### Calculated change in volume per atom and distance to the site's neighbours for aluminium-doped crystals that contain nitrogen

This table covers 10 aluminium-doped crystals that contain nitrogen. It gives their change in volume per atom and distance to the site's neighbours, calculated with MACE-MPA-0+D3(BJ). The program was MACE.

| crystal | crystal structure | defect | change in volume (%) | mean distance to neighbours (Å) |
|---|---|---|---|---|
| ScGaN2 | R-3m | Al-doped, cell of 28 atoms | −0.8 | 2.0922 |
| Si3N4 | Fd-3m | Al-doped, cell of 28 atoms | −0.1 | 1.9503 |
| GeSnN2 | Ima2 | Al-doped, cell of 32 atoms | −0.5 | 1.9399 |
| Mg4Si3SnN8 | C2 | Al-doped, cell of 32 atoms | 1.2 | 1.8996 |
| Si2Ge3SnN8 | Pm | Al-doped, cell of 42 atoms | 0.9 | 1.8973 |
| ZnGeN2 | R3m | Al-doped, cell of 28 atoms | −0.6 | 1.8944 |
| Si3Ge2SnN8 | Pm | Al-doped, cell of 42 atoms | 0.7 | 1.8823 |
| SiGeSnN4 | I2_12_12_1 | Al-doped, cell of 28 atoms | −2.8 | 1.8821 |
| Si2GeN4 | Cc | Al-doped, cell of 28 atoms | 0.9 | 1.8784 |
| Ge2SiN4 | I-42d | Al-doped, cell of 28 atoms | −0.9 | 1.8680 |

The distance to the site's neighbours ranges from 1.8680 Å for Al-doped Ge2SiN4 to 2.0922 Å for Al-doped ScGaN2. The distance to the site's neighbours does not predict the change in volume per atom here. No clear tendency is visible. Al-doped Mg4Si3SnN8 and Al-doped ZnGeN2 have nearly the same distance to the site's neighbours: 1.8996 Å and 1.8944 Å. Their change in volume per atom differs clearly: 1.2 % and −0.6 %.